Lead-doped crystals: change in volume per atom, maximum atomic spin moment, distance to the site's neighbours and maximum gap near the Fermi level

Here 6 lead-doped crystals are set side by side by their change in volume per atom, maximum atomic spin moment, distance to the site's neighbours and maximum gap near the Fermi level. Every value was computed with PBEsol using the unnamed plane-wave code.

```json
[
  {"crystal": "NaLiCr2F8", "crystal structure": "Immm", "defect": "Pb-doped, cell of 36 atoms", "change in volume (%)": 6.35, "max. spin moment of an atom (μB)": 2.318, "mean distance to neighbours (Å)": 2.3665, "max. gap near the Fermi level (eV)": 1.22},
  {"crystal": "Ga2S3", "crystal structure": "P6_1", "defect": "Pb-doped, cell of 30 atoms", "change in volume (%)": 4.04, "max. spin moment of an atom (μB)": 0.258, "mean distance to neighbours (Å)": 2.7435, "max. gap near the Fermi level (eV)": 1.10},
  {"crystal": "Al2O3", "crystal structure": "R3m", "defect": "Pb-doped, cell of 35 atoms", "change in volume (%)": 4.24, "max. spin moment of an atom (μB)": 0.151, "mean distance to neighbours (Å)": 2.2912, "max. gap near the Fermi level (eV)": 2.05},
  {"crystal": "ZrP2S6", "crystal structure": "P4_2/m", "defect": "Pb-doped, cell of 36 atoms", "change in volume (%)": 6.48, "max. spin moment of an atom (μB)": 0.317, "mean distance to neighbours (Å)": 2.5979, "max. gap near the Fermi level (eV)": 0.72},
  {"crystal": "LiHS", "crystal structure": "Ama2", "defect": "Pb-doped, cell of 48 atoms", "change in volume (%)": 3.37, "max. spin moment of an atom (μB)": 0.179, "mean distance to neighbours (Å)": 2.8924, "max. gap near the Fermi level (eV)": 2.05},
  {"crystal": "YAlO3", "crystal structure": "Pnma", "defect": "Pb-doped, cell of 40 atoms", "change in volume (%)": 6.22, "max. spin moment of an atom (μB)": 0.206, "mean distance to neighbours (Å)": 2.2197, "max. gap near the Fermi level (eV)": 2.45}
]
```

As a rule, crystals with a larger change in volume per atom here also have a larger maximum atomic spin moment, though the pattern is not without exceptions. The trend does not always hold. Pb-doped Al2O3 has a larger change in volume per atom than Pb-doped Ga2S3 (4.24 % against 4.04 %), yet its maximum atomic spin moment is smaller: 0.151 μB compared with 0.258 μB. The maximum atomic spin moment spans a range from 0.151 μB for Pb-doped Al2O3 up to 2.318 μB for Pb-doped NaLiCr2F8.